The table below collects the elastic constant C13 and minimum optical phonon frequency for 8 elemental crystals, computed with r2SCAN in GPAW.

```
crystal,structure,C13 (GPa),min. optical phonon at Γ (cm⁻¹)
Ta,P6/mmm,78.63,-99.8
Ti,P6/mmm,54.20,154.9
Zr,P6/mmm,46.94,87.9
Si,P6_3/mmc,35.62,108.8
Tl,hcp,26.60,30.7
Te,P3_121,17.85,83.9
Te,P3_221,16.22,83.8
S,P3_121,6.63,98.8
```

There is no obvious connection in this table between the elastic constant C13 of a crystal and its minimum optical phonon frequency. Nothing in the table has an elastic constant C13 above that of Ta, 78.63 GPa, or below that of S, 6.63 GPa. If a phonon frequency in the table has a minus sign, that's the convention for an imaginary frequency. And an imaginary frequency is the sign that the crystal isn't stable in this form.